Computed net spin moment per atom and formation energy for crystals of space group Fdd2

For 11 crystals of space group Fdd2, the table gives the net spin moment per atom and formation energy as calculated with PBE+U in VASP 6.6.1. The column of mean atomic mass comes from the formula, not from the calculations.

```
crystal     net moment per atom (μB)  mean atomic mass (u)  formation energy (eV/atom)
V2Te2O9                          0.0                  38.5                      -1.915
Na2NiGe2O6                       0.2                  31.4                      -1.966
Na2MnGe2O6                       0.5                  31.1                      -2.134
Ni3PbTeO8                        0.0                  49.1                      -1.165
Na2CoSn2O6                       0.3                  39.8                      -1.814
Mn3SnSeO8                        0.0                  37.7                      -1.536
Ni2Te2O9                         0.2                  39.7                      -1.039
Eu3Sb2As2                        3.0                 121.3                      -0.873
V2HgP2O10                        0.1                  35.0                      -2.350
Li2Eu2Sn                         3.2                  87.3                      -0.334
Eu2YSi2Ge3                       0.0                  83.4                      -0.504
```

The mean atomic mass and the net spin moment per atom show no clear relation in this table. Averaged over the 3 crystals that contain europium, the net spin moment per atom is 2.1 μB. The remaining crystals average 0.2 μB.